The following table summarises the outward shift of the neighbours, maximum shift of a host atom and defect formation energy of 12 point defects in crystals that contain molybdenum, each calculated with MACE-MPA-0 as implemented in MACE 0.3.16.

```
crystal	crystal structure	defect	mean outward shift of neighbours (Å)	max. shift of a host atom (Å)	defect formation energy (eV)
W2MoN3	P-6m2	Mo vacancy, +2% biaxial strain in the (0001) plane, cell of 23 atoms	0.043	0.14	0.3
HfMoC	Pnma	Hf vacancy, cell of 23 atoms	0.009	0.13	3.8
Nb2W3Mo2	R3m	W-on-Mo antisite (next to 4 Nb and 4 W), cell of 28 atoms	0.004	0.01	0.1
TaMoN2	P-3m1	Ta-on-Mo antisite, cell of 36 atoms	-0.005	0.07	-1.6
Cu2MoSnS6	R3	Cu vacancy (3-fold site), cell of 29 atoms	-0.009	0.25	1.0
MoN	P6_3mc	N vacancy (site 1 of 2), cell of 31 atoms	-0.069	0.10	1.3
W2MoSi6	C222	W vacancy, cell of 35 atoms	-0.071	0.13	2.3
ReW2MoS8	–	S vacancy (next to 1 Mo, 1 Re and 1 W), sheet, cell of 35 atoms	-0.106	0.38	2.0
ReMoTe2S2	Imm2	Mo vacancy, cell of 23 atoms	-0.121	0.15	2.8
MoS2	–	Mo vacancy, sheet, cell of 35 atoms	-0.132	0.13	5.1
Mo3Te2Se3S	–	Mo vacancy (next to 2 S, 2 Se and 2 Te), sheet, cell of 26 atoms	-0.154	0.33	3.2
MoSi3C4	Cm	C-on-Si antisite (site 5 of 6), cell of 32 atoms	-0.209	0.31	4.2
```

The highest defect formation energy in the table belongs to the Mo vacancy in MoS2, with 5.1 eV, and the lowest defect formation energy to the Ta-on-Mo antisite in TaMoN2, with -1.6 eV. In most cases, a higher defect formation energy goes together with a smaller outward shift of the neighbours. The trend does not hold for the Hf vacancy in HfMoC and the N vacancy in MoN. Although the Hf vacancy in HfMoC has the higher defect formation energy of the two (3.8 eV against 1.3 eV), its outward shift of the neighbours is larger than that of the N vacancy in MoN (0.009 Å against -0.069 Å). For the 3 crystals that contain nitrogen, the mean defect formation energy comes to 0.0 eV. The other crystals give a mean of 2.7 eV. We consider neutral defects only, and their energies are for atoms exchanged with the pure elements.